Calculated with PBEsol in the unnamed plane-wave code: volume per atom, density and band gap of 10 crystals that contain calcium. Mean atomic masses come from the formulas, not from the calculations.

| crystal | structure | mean atomic mass (u) | volume per atom (Å³) | density (g/cm³) | band gap (eV) |
|---|---|---|---|---|---|
| CaF2 | fluorite | 26.0 | 13.3 | 3.3 | 7.25 |
| CaWO4 | I4_1/a | 48.0 | 12.8 | 6.2 | 4.09 |
| CaBe | P4/mmm | 24.5 | 21.1 | 1.9 | 0.00 |
| CaBe | CsCl type | 24.5 | 21.1 | 1.9 | 0.00 |
| CaCl2 | Pnnm | 37.0 | 27.4 | 2.2 | 5.36 |
| CaO | P4/nmm | 28.0 | 13.8 | 3.4 | 3.25 |
| KCaInWO6 | Imm2 | 47.4 | 13.2 | 6.0 | 2.93 |
| CaSe | I4mm | 59.5 | 25.3 | 3.9 | 1.88 |
| CaO | zinc blende | 28.0 | 17.4 | 2.7 | 3.27 |
| CaCu2S2 | P-3m1 | 46.3 | 16.5 | 4.7 | 1.18 |

CaCl2 has the largest volume per atom in the table, 27.4 Å³. CaWO4 has the smallest, 12.8 Å³. Volume per atom and density tend to move in opposite directions. A larger volume per atom usually comes with a lower density. The tendency does not always hold. For CaSe, the volume per atom is larger than for CaO (zinc blende) (25.3 Å³ against 17.4 Å³), and still its density is higher (3.9 g/cm³ against 2.7 g/cm³). Why is CaSe denser than CaO (zinc blende) when its volume per atom is larger? Its mean atomic mass is 59.5 u, against 28.0 u. Density is mean atomic mass divided by volume per atom, so the heavier atoms account for it. With volume per atom values of 13.3 Å³ and 13.2 Å³, CaF2 and KCaInWO6 are almost alike. In density they are not: 3.3 g/cm³ against 6.0 g/cm³.